Below are the volume per atom, density and Young's modulus of 6 crystals of two elements. All values come from SevenNet-0 calculations run in SevenNet 0.13.0.

| crystal | structure | volume per atom (Å³) | density (g/cm³) | Young's modulus (GPa) |
|---|---|---|---|---|
| NbW | CsCl type | 17.1 | 13.467 | 113 |
| Fe2Ru | Fmmm | 12.0 | 9.778 | 142 |
| MnCo3 | Cu3Au type | 10.5 | 9.148 | 154 |
| YBi2 | Cmce | 30.7 | 9.138 | 36 |
| Al9Ru2 | P2_1/c | 16.4 | 4.099 | 36 |
| Mg2Si | antifluorite | 21.5 | 1.977 | 57 |

Broadly speaking, the crystals whose Young's modulus is higher are the ones whose volume per atom is smaller. For Mg2Si against Al9Ru2 it works the other way: the higher Young's modulus belongs to Mg2Si (57 GPa against 36 GPa), but the volume per atom of Mg2Si is larger (21.5 Å³ against 16.4 Å³).